### Calculated minimum optical phonon frequency, maximum zone-centre phonon frequency without LO shift and transverse speed of sound of crystals of four elements

For 16 crystals of four elements I computed minimum optical phonon frequency, maximum zone-centre phonon frequency without LO shift and transverse speed of sound at the PET-MAD-S 1.6+D3(BJ) level in UPET. The table gives the values. Unlike the other values, the mean atomic mass follows from the formula alone.

\begin{tabular}{lrrrrr}
\hline
crystal & structure & min. optical phonon at Γ (cm⁻¹) & max. phonon at Γ, no LO shift (cm⁻¹) & transverse speed of sound (km/s) & mean atomic mass (u) \\
\hline
TiSi4GeN8 & F-43m & 267 & 980.20 & 6.233 & 24.64 \\
YSc2InN4 & R-3m & 105 & 660.82 & 4.600 & 43.71 \\
LiWAsO6 & Imma & -215 & 958.88 & 4.429 & 40.19 \\
Al2BAsP2 & I-4m2 & 111 & 652.57 & 4.391 & 33.61 \\
Sc3Ga3WO12 & R3 & 103 & 891.69 & 3.577 & 37.89 \\
YGa4InN6 & Cm & 118 & 720.95 & 3.505 & 47.22 \\
LiWBiO6 & Imma & -248 & 970.35 & 3.486 & 55.08 \\
Ga3SbAsP & P3m1 & 52 & 347.98 & 2.742 & 72.80 \\
GaInAsP & Pmm2 & 74 & 325.00 & 2.663 & 72.61 \\
Ga3In2SbAs4 & I-4m2 & 34 & 261.64 & 2.351 & 86.03 \\
Rb2Ca2BrCl5 & Cmmm & -74 & 298.77 & 2.247 & 50.82 \\
Al2Ga2InSb5 & Cm & 42 & 321.95 & 2.247 & 91.70 \\
Be2HgTe2Se & Imm2 & 36 & 495.25 & 2.151 & 92.13 \\
In2Cu2SeS3 & C2 & 59 & 316.79 & 2.109 & 66.49 \\
Mg5PbSe3S3 & Cm & 32 & 384.59 & 1.781 & 55.15 \\
ZnHg3SeS3 & Pm & 20 & 297.33 & 1.507 & 105.29 \\
\hline
\end{tabular}

Of all the crystals, TiSi4GeN8 has the highest transverse speed of sound, at 6.233 km/s, and ZnHg3SeS3 has the lowest, at 1.507 km/s. On the whole, a higher transverse speed of sound goes with a lower mean atomic mass in this table. Ga3In2SbAs4 and Mg5PbSe3S3 are an exception. Ga3In2SbAs4 has the higher transverse speed of sound (2.351 km/s against 1.781 km/s). Yet its mean atomic mass is higher, at 86.03 u against 55.15 u. Comparing Ga3SbAsP with Rb2Ca2BrCl5 gives another exception. Ga3SbAsP has the higher transverse speed of sound, 2.742 km/s compared with 2.247 km/s. Its mean atomic mass, however, is higher, with 72.80 u for Ga3SbAsP and 50.82 u for Rb2Ca2BrCl5. Averaged over the 3 crystals that contain nitrogen, the transverse speed of sound is 4.779 km/s, against 2.745 km/s for the remaining ones. The table gives phonon frequencies. I have written imaginary ones as negative values, and each of them indicates that the structure is not stable in this arrangement.